Calculated minimum direct gaps of crystals that contain germanium

Calculations with G0W0@PBE, run in VASP 6.6.1, supplied the minimum direct gaps of the 8 crystals that contain germanium collected in the table below. All values refer to crystal structures that were relaxed beforehand with r2SCAN+rVV10. The mean atomic mass shown alongside follows from the formula alone and is not a calculated result.

| crystal | structure | mean atomic mass (u) | minimum direct gap (eV) |
|---|---|---|---|
| GeS | Pnma | 52 | 1.503 |
| Ge4TeSe2S | Pm | 76 | 1.114 |
| Ge2Sn2Se3S | Pm | 81 | 1.101 |
| GeICl | Pnma | 78 | 3.589 |
| Ge3SnTeSe3 | Pm | 88 | 0.985 |
| GeSe | Pnma | 76 | 1.171 |
| Ge2SeS | Pmn2_1 | 64 | 1.450 |
| GeSnTeSe | Pmc2_1 | 99 | 0.878 |

As a rule, crystals with a higher mean atomic mass here have a smaller minimum direct gap, though the pattern is not without exceptions. The comparison between GeICl and Ge2SeS breaks the pattern. The mean atomic mass is 78 u for GeICl and 64 u for Ge2SeS, but the minimum direct gap of GeICl, 3.589 eV, is larger than the 1.450 eV found for Ge2SeS.

Taken as a group, the 3 crystals that contain tin reach an average minimum direct gap of 0.988 eV, whereas the rest average 1.765 eV. GeSnTeSe has the smallest minimum direct gap in the table (0.878 eV), and GeICl the largest (3.589 eV).